Computed band gaps of crystals of three elements

We calculated band gaps for 11 crystals of three elements. The method was PBE+D4 and the program was CP2K 2026.2. The results are collected in the table below. A different method, PBEsol, was used to relax the structures first. The mean atomic mass follows from the formula alone. No calculation of the crystal is needed for it.

```
crystal,structure,mean atomic mass (u),band gap (eV)
NaLi3F4,Pm-3m,15.0,7.9
AlInO3,R32,38.0,2.5
MgZn3S4,Pmn2_1,43.6,2.4
Ga2C3N6,R-3c,23.6,1.9
BaGa2As2,P2_1/c,85.3,1.2
MgZn3O4,R3m,35.6,1.1
BiSbSe3,Cc,113.5,0.3
Ba2ZnBi2,Ibam,151.6,0.0
In2BAs3,Imm2,77.5,0.0
In5Sb2As3,I-4m2,104.2,0.0
BaAl2Ga2,I4/mmm,66.1,0.0
```

Sorting the rows by band gap reveals a pattern. Crystals whose band gap is larger tend to have a mean atomic mass that is lower, though not in every case. Not every pair fits. Compare BiSbSe3 (band gap 0.3 eV, mean atomic mass 113.5 u) with In2BAs3 (band gap 0.0 eV, mean atomic mass 77.5 u). The band gap is larger for BiSbSe3, and yet the mean atomic mass is higher.